## Density and volume per atom across crystals that contain lithium

Using SevenNet and SevenNet-l3i5, the density and volume per atom were calculated for 11 crystals that contain lithium, as listed in the table below. The column for the mean atomic mass is taken from the formula rather than from the calculations.

| crystal | mean atomic mass (u) | density (g/cm³) | volume per atom (Å³) |
|---|---|---|---|
| Li2TiO3 (Immm) | 18.29 | 3.4 | 8.9 |
| Ba3Na2SrLi2H12 (P-4m2) | 28.58 | 3.5 | 13.6 |
| Li2VCoP2 (P-4m2) | 30.95 | 3.7 | 14.1 |
| KLiNb2O6 (R3) | 32.78 | 4.1 | 13.4 |
| LiCu2F4 (spinel) | 30.00 | 4.2 | 11.8 |
| Li2GaInO4 (C222_1) | 32.80 | 4.2 | 12.9 |
| NaLiGa2Te4 (I-4) | 84.97 | 4.2 | 33.2 |
| Li4YSbO6 (C2) | 27.87 | 4.3 | 10.7 |
| LiZrSiAs (P4/nmm) | 50.29 | 4.9 | 17.1 |
| Li2Pd3TeO8 (R-3m) | 42.05 | 5.6 | 12.5 |
| LiAg2As (Heusler) | 74.40 | 7.1 | 17.3 |

NaLiGa2Te4 has the largest volume per atom in the table, at 33.2 Å³, and Li2TiO3 the smallest, at 8.9 Å³. A higher mean atomic mass tends to come with a larger volume per atom in this table. Li2Pd3TeO8 does not fit this tendency. Its mean atomic mass is higher than that of Ba3Na2SrLi2H12 (42.05 u against 28.58 u), yet its volume per atom is smaller (12.5 Å³ against 13.6 Å³). On average, the volume per atom comes to 11.7 Å³ for the 5 crystals that contain oxygen and to 17.9 Å³ for the remaining ones.